### Calculated maximum zone-centre phonon frequency without LO shift, lattice parameter c, lattice parameter b and Debye temperature of crystals of space group Pmn2_1 that contain platinum

Calculations with PET-OMat-S in UPET yielded the maximum zone-centre phonon frequency without LO shift, lattice parameter c, lattice parameter b and Debye temperature of 8 crystals of space group Pmn2_1 that contain platinum, which are listed below.

```
crystal	max. phonon at Γ, no LO shift (cm⁻¹)	c (Å)	b (Å)	elastic Debye temperature (K)
Ti2NiPtSi2	423	7.24	6.24	458.5
CoPtSi2	468	5.97	5.32	408.2
ZrTiPt2Si2	404	7.50	6.49	392.1
PtIrSi2	445	6.08	5.47	376.4
ZrPtSi2	355	5.39	5.79	328.7
Al2NiPt	342	5.18	5.19	321.9
HfPtSi2	346	5.33	5.72	280.3
NiPtGe	298	7.31	6.49	197.1
```

Among the crystals considered, Ti2NiPtSi2 has the highest Debye temperature (458.5 K) and NiPtGe the lowest (197.1 K). There is a tendency for the maximum zone-centre phonon frequency without LO shift to increase along with the Debye temperature: crystals with a higher Debye temperature mostly have a higher maximum zone-centre phonon frequency without LO shift. One departure from the trend involves Ti2NiPtSi2 and CoPtSi2: Ti2NiPtSi2 has the higher Debye temperature of the two (458.5 K versus 408.2 K) but the lower maximum zone-centre phonon frequency without LO shift (423 cm⁻¹ versus 468 cm⁻¹).